The table below lists the formation energy, band gap and density of 12 crystals of space group P4/mmm that contain iodine, calculated with PBEsol in VASP.

| crystal | formation energy (eV/atom) | band gap (eV) | density (g/cm³) |
|---|---|---|---|
| Cs2CuBiI6 | -0.94 | 0.00 | 5.245 |
| Cs2InAgI6 | -1.03 | 0.00 | 5.146 |
| Cs2InAuI6 | -1.00 | 0.00 | 5.578 |
| Cs2LiInI6 | -1.21 | 0.00 | 4.656 |
| Cs2NaInI6 | -1.21 | 0.00 | 4.449 |
| Rb2AgSbI6 | -0.91 | 0.00 | 4.636 |
| Cs2AgSbI6 | -0.97 | 0.00 | 4.998 |
| LaTi2S4I | -1.44 | 0.00 | 3.979 |
| CsSnICl2 | -1.34 | 0.16 | 3.922 |
| TlAgI2 | -0.34 | 0.28 | 7.784 |
| SrAg4Se2I2 | -0.55 | 0.90 | 5.890 |
| NaTlPb2I6 | -0.72 | 1.26 | 4.875 |

- The highest formation energy in the table belongs to TlAgI2 (-0.34 eV/atom), whereas the lowest formation energy is found for LaTi2S4I (-1.44 eV/atom).
- The data suggest that density and formation energy are linked, in the sense that a higher formation energy is mostly found together with a higher density.
- A counterexample is provided by Cs2InAgI6 and Rb2AgSbI6. The former has the higher density, 5.146 g/cm³ as opposed to 4.636 g/cm³, but the lower formation energy, -1.03 eV/atom as opposed to -0.91 eV/atom.